## Table of band gap and Grüneisen parameter for crystals that contain cadmium

The table lists the band gap and Grüneisen parameter of 17 crystals that contain cadmium, calculated with PBEsol in VASP 6.6.1.

```
crystal      structure  band gap (eV)  Grüneisen parameter at 300 K
Cd3SnTe4        P4/mmm          0.000                           2.3
MgCd2S3           Imm2          1.676                           0.4
CdHg3S4             Cm          0.000                           0.2
CdP4            P2_1/c          0.181                           0.9
ZnBeCdTe3         P3m1          1.154                           0.7
Ca2Mg3CdSb4         Cm          0.560                           1.3
In2CdS4            I-4          1.458                           0.5
CdPb2SeS2        P-3m1          0.512                           2.2
ZnCd3Te4         P-4m2          0.718                           0.6
CdPb3Te4          R-3m          0.288                           2.1
Cd4SeS3             Cm          0.858                           0.3
SrCaCd4P4         C2/m          0.806                           1.5
Mg5Cd            P-62m          0.000                           1.7
ZnCdO2            P3m1          0.000                           0.3
CdHgS2           P-4m2          0.188                           0.4
Cd4Te3S             Cm          0.337                           0.4
BaCd2P2          P-3m1          0.766                           1.4
```

The band gap does not follow the Grüneisen parameter in any recognisable way within this table. Of the crystals in the table, Cd3SnTe4 has the largest Grüneisen parameter, 2.3, and CdHg3S4 the smallest Grüneisen parameter, 0.2.